Table of minimum direct gap and ionisation energy for films that contain gallium

Below are 6 films that contain gallium with their minimum direct gap and ionisation energy. All values were calculated with PBE using SIESTA.

| crystal | crystal structure | film | minimum direct gap (eV) | ionisation energy (eV) |
|---|---|---|---|---|
| Ga4InSb5(11-20) | R3m | 8.9 Å | 0.890 | 4.44 |
| Ga2Te5(100) | I4/m | 11.8 Å | 0.993 | 5.16 |
| BaGa2As2(010) | P2_1/c | 5.1 Å | 0.999 | 3.20 |
| Ga3In2As5(11-20) | R3m | 4.2 Å | 1.864 | 5.11 |
| Li2AlGaO4(010) | C2/m | 4.3 Å | 1.865 | 5.24 |
| Ga2PN(11-20) | R3m | 3.6 Å | 2.447 | 5.54 |

On the whole, sorting by minimum direct gap also sorts by ionisation energy, with some departures. Compare BaGa2As2(010) with Ga4InSb5(11-20): minimum direct gap 0.999 eV against 0.890 eV, ionisation energy 3.20 eV against 4.44 eV. The minimum direct gap of BaGa2As2(010) is larger, yet its ionisation energy is lower. Ionisation energy ranges from 3.20 eV for BaGa2As2(010) to 5.54 eV for Ga2PN(11-20).